Below are density and volume per atom of 10 crystals that contain sulfur. The values come from PET-OMat-S calculations run in UPET. Mean atomic mass is not a calculated result. It follows from the formula. Not all of these crystals are known to be makeable. Some are purely hypothetical, and these calculations cannot tell which can be made.

| crystal | density (g/cm³) | mean atomic mass (u) | volume per atom (Å³) |
|---|---|---|---|
| Sc2VS4Cl2 (I4/mmm) | 2.2 | 37.8 | 28.6 |
| Cu2B2SeS3 (C2) | 4.5 | 40.5 | 14.9 |
| CdCu2SnS4 (I-42m) | 4.7 | 60.8 | 21.7 |
| K2SnBiAsS6 (P3) | 3.7 | 61.2 | 27.8 |
| CsCrS2 (R-3m) | 4.4 | 62.3 | 23.3 |
| RbKLa2S4 (C2/m) | 3.6 | 66.3 | 30.3 |
| Zn5Se4S (R3m) | 4.9 | 67.5 | 22.9 |
| AlW4S8 (F-43m) | 7.2 | 78.4 | 18.0 |
| PtTeS (P3m1) | 8.9 | 118.2 | 22.1 |
| Pd2Pt2Te2SeS (P3m1) | 10.0 | 121.2 | 20.2 |

The table shows volume per atom falling as density rises. Crystals with a higher density mostly have a smaller volume per atom. PtTeS and Cu2B2SeS3 go against this tendency. PtTeS has the higher density (8.9 g/cm³ against 4.5 g/cm³), yet its volume per atom is larger: 22.1 Å³ against 14.9 Å³. The mean atomic mass of PtTeS is 118.2 u, compared with 40.5 u for Cu2B2SeS3. This is why PtTeS ends up denser although each of its atoms takes more room. Density is mean atomic mass over volume per atom.